**Crystals with the half-Heusler structure and their Fermi velocity, lattice parameter a and density of states near the Fermi level**

We worked through 6 crystals with the half-Heusler structure in SIESTA, computing the Fermi velocity, lattice parameter a and density of states near the Fermi level of each with AM05, and the results went into the table below.

```
crystal	mean Fermi velocity (×10⁵ m/s)	a (Å)	DOS within 0.2 eV of the Fermi level (states/eV per atom)
TiRuSb	2.287	6.1147	1.5
TiFeSb	1.809	5.8846	1.2
NbNiSi	3.157	5.6131	0.9
TaNiSi	3.881	5.6039	0.7
NiPtSi	6.709	5.5452	0.6
LiPtSi	8.393	5.6978	0.4
```

We saw lattice parameter a follow density of states near the Fermi level in the main, so that a higher density of states near the Fermi level usually went with a larger lattice parameter a. TaNiSi and LiPtSi were among the cases that broke the trend. With 0.7 states/eV per atom, TaNiSi had a density of states near the Fermi level that was higher than the 0.4 states/eV per atom of LiPtSi, and still its lattice parameter a of 5.6039 Å was smaller than the 5.6978 Å of LiPtSi. TiRuSb stood out with the largest lattice parameter a of the set, 6.1147 Å, and NiPtSi with the smallest lattice parameter a, 5.5452 Å. We grouped together the 3 crystals that contain nickel. Their lattice parameter a averaged 5.5874 Å, while the other crystals averaged 5.8990 Å.